# Transverse speed of sound and longitudinal speed of sound across a set of crystals of four elements

Each row of the table belongs to one of 16 crystals of four elements and gives transverse speed of sound and longitudinal speed of sound, calculated with PET-OMat-S in UPET.

| crystal | structure | transverse speed of sound (km/s) | longitudinal speed of sound (km/s) |
|---|---|---|---|
| AlInB6N8 | Cm | 5.4 | 9.37 |
| Zr3HfAl2C2 | P3m1 | 3.7 | 6.10 |
| Mn4Co2SiSn | P-4m2 | 3.2 | 6.13 |
| Y2Sc5InN8 | Pm | 4.8 | 8.05 |
| ZrHf3Al4N8 | P-3m1 | 4.4 | 7.30 |
| ZrHfPd2Sn2 | P-4m2 | 2.4 | 4.55 |
| Zn2NiAuGe2 | R3m | 1.5 | 3.69 |
| HfTiCuP3 | Pmm2 | 2.0 | 4.79 |
| FeCoNiCu | Pmm2 | 2.8 | 5.40 |
| HfCo2NiSi4 | Pm | 2.7 | 5.60 |
| Zr2HfW3N6 | P-6 | 3.5 | 6.37 |
| HfTi2WSi4 | Pm | 3.5 | 6.11 |
| TaNbMo2P4 | Pmm2 | 3.9 | 6.67 |
| Mg2Cd3TeSe4 | Cm | 1.8 | 3.68 |
| Zr2NbVO8 | Cmm2 | 3.9 | 7.57 |
| ZrHfAlPd | F-43m | 0.6 | 3.56 |

Crystals with a higher transverse speed of sound mostly have a higher longitudinal speed of sound as well, though not without exceptions. Zr3HfAl2C2 runs against this: its transverse speed of sound is higher than that of Mn4Co2SiSn (3.7 km/s against 3.2 km/s), yet its longitudinal speed of sound, 6.10 km/s, is lower than the 6.13 km/s of Mn4Co2SiSn. AlInB6N8 shows the highest longitudinal speed of sound here (9.37 km/s), ZrHfAlPd the lowest (3.56 km/s). The 4 crystals that contain nitrogen have a mean longitudinal speed of sound of 7.77 km/s, the others one of 5.32 km/s.

These calculations say nothing about whether each crystal can be made, and a few exist only on paper.